Below are calculated lattice parameter c and volume per atom for 8 crystals of space group P31m. Method: optB88-vdW, program: SIESTA. The mean atomic mass is simply taken from each formula and isn't part of the calculated results.

```
crystal        c (Å)  mean atomic mass (u)  volume per atom (Å³)
AlB5N6        4.3519                 13.76                  6.75
Al5BN6        4.8891                 19.15                  9.87
MgZn5O6       5.2601                 37.27                 12.16
Mg5ZnO6       5.1372                 23.57                 12.30
Sc2Al3InN6    5.4188                 30.81                 12.88
ScAl3In2N6    5.5055                 36.63                 13.12
Mg3Si2GeP3N3  6.0706                 28.05                 16.65
Mg3SiGe2P3N3  6.1239                 31.77                 17.05
```

There is a rough trend. A larger lattice parameter c usually comes with a larger volume per atom. This does not hold for MgZn5O6 and Mg5ZnO6, though: the lattice parameter c of MgZn5O6 is larger (5.2601 Å compared with 5.1372 Å), yet its volume per atom is smaller than that of Mg5ZnO6 (12.16 Å³ compared with 12.30 Å³). The largest volume per atom belongs to Mg3SiGe2P3N3 (17.05 Å³), the smallest to AlB5N6 (6.75 Å³). The 4 crystals that contain magnesium have a mean volume per atom of 14.54 Å³, the others one of 10.65 Å³.